# Volume per atom, isotopically pure lattice thermal conductivity at 300 K and formation energy of crystals of space group I-4m2

We used UPET with PET-MAD-S 1.6 to calculate the volume per atom, isotopically pure lattice thermal conductivity at 300 K and formation energy of 14 crystals of space group I-4m2, and the table summarizes what came out.

| crystal | volume per atom (Å³) | lattice thermal conductivity at 300 K, single isotopes (W/(m K)) | formation energy (eV/atom) |
|---|---|---|---|
| Ga2InBi2As | 30.8 | 4.78 | −0.11 |
| GaB2P3 | 14.2 | 99.78 | −0.33 |
| GaIn2As2P | 25.6 | 22.50 | −0.39 |
| GaIn2AsP2 | 24.6 | 22.01 | −0.39 |
| GaIn2P3 | 23.8 | 42.12 | −0.40 |
| Ga2InAsP2 | 22.9 | 30.57 | −0.43 |
| Ga3AsP2 | 21.1 | 38.37 | −0.49 |
| AlGa2As3 | 22.9 | 33.35 | −0.50 |
| Al2GaAs2P | 22.1 | 36.04 | −0.59 |
| Al2GaAsP2 | 21.2 | 46.56 | −0.62 |
| Cd2HgS3 | 25.6 | 1.21 | −0.63 |
| Al2GaP3 | 20.4 | 47.73 | −0.66 |
| Al3AsP2 | 21.3 | 56.50 | −0.69 |
| MgCd2S3 | 24.4 | 9.38 | −1.11 |

The isotopically pure lattice thermal conductivity at 300 K is highest for GaB2P3 (99.78 W/(m K)) and lowest for Cd2HgS3 (1.21 W/(m K)). There is a general tendency for the isotopically pure lattice thermal conductivity at 300 K to be lower where the volume per atom is larger. GaIn2As2P and MgCd2S3 go against this tendency: with a volume per atom of 25.6 Å³, GaIn2As2P exceeds MgCd2S3 (24.4 Å³) in this respect, yet its isotopically pure lattice thermal conductivity at 300 K, 22.50 W/(m K), is higher than that of MgCd2S3, 9.38 W/(m K). GaIn2P3 likewise breaks the pattern when set beside Al2GaAs2P. With 23.8 Å³, its volume per atom is larger than the 22.1 Å³ of Al2GaAs2P, but its isotopically pure lattice thermal conductivity at 300 K (42.12 W/(m K)) is higher than that of Al2GaAs2P (36.04 W/(m K)). For the 10 crystals that contain phosphorus, the mean isotopically pure lattice thermal conductivity at 300 K comes to 44.22 W/(m K), and for the rest it comes to 12.18 W/(m K).